# Crystals of four elements and their calculated maximum atomic spin moment and band gap

The table lists the maximum atomic spin moment and band gap of 7 crystals of four elements, calculated with HSE06 in VASP. Before these calculations, all structures were relaxed with rVV10.

| crystal | structure | max. spin moment of an atom (μB) | band gap (eV) |
|---|---|---|---|
| Cr2SiGeTe6 | R3 | 3.489 | 0.8 |
| Fe2As2Br3N3 | P1 | 3.754 | 1.0 |
| CrGaS2Br2 | Pmm2 | 3.119 | 1.4 |
| Cr2SiGeSe6 | R3 | 3.301 | 1.5 |
| Cr2SiGeS6 | R3 | 3.156 | 1.8 |
| CoCuH4O4 | P-1 | 2.740 | 3.5 |
| NiCuH4O4 | P-1 | 1.745 | 3.6 |

The smallest maximum atomic spin moment in the table is that of NiCuH4O4 (1.745 μB), and the largest maximum atomic spin moment is that of Fe2As2Br3N3 (3.754 μB). Crystals with a larger maximum atomic spin moment tend to have a smaller band gap.

The tendency does not hold for Fe2As2Br3N3 relative to Cr2SiGeTe6: with 3.754 μB against 3.489 μB, Fe2As2Br3N3 has the larger maximum atomic spin moment, but its band gap of 1.0 eV is larger than that of Cr2SiGeTe6, 0.8 eV. For Cr2SiGeS6 3.156 μB, Cr2SiGeSe6 3.301 μB, Cr2SiGeTe6 3.489 μB, which differ only in one element taken down a group, the maximum atomic spin moment grows steadily.